The table below lists the density, mean nearest-neighbour distance and formation energy of 9 crystals that contain molybdenum, calculated with r2SCAN+D3(BJ) in VASP.

\begin{tabular}{lrrr}
\hline
crystal & density (g/cm³) & mean nearest-neighbour distance (Å) & formation energy (eV/atom) \\
\hline
MoSe2 (P2\_1/m) & 6.720 & 2.534 & -0.64 \\
TaMoSe2S2 (P2/m) & 6.901 & 2.465 & -0.98 \\
WMoTe2Se2 (Pmn2\_1) & 8.227 & 2.612 & -0.37 \\
MoSeS (R3m) & 6.025 & 2.445 & -0.90 \\
W3MoTe5Se3 (Pm) & 8.708 & 2.629 & -0.31 \\
WMoP2I2 (Pmc2\_1) & 7.341 & 2.523 & -0.03 \\
Mo2TeS3 (Cm) & 5.786 & 2.446 & -0.85 \\
MoTe2 (P2\_1/m) & 7.580 & 2.733 & -0.29 \\
ZrMo3S8 (P-6m2) & 4.659 & 2.443 & -1.13 \\
\hline
\end{tabular}

The highest formation energy in the table belongs to WMoP2I2 (−0.03 eV/atom), the lowest to ZrMo3S8 (−1.13 eV/atom). The mean nearest-neighbour distance and the formation energy tend to rise together: where the mean nearest-neighbour distance is larger, the formation energy is mostly higher too. WMoTe2Se2 and WMoP2I2 run against this tendency. WMoTe2Se2 has the larger mean nearest-neighbour distance of the two (2.612 Å and 2.523 Å), while its formation energy is lower (−0.37 eV/atom and −0.03 eV/atom).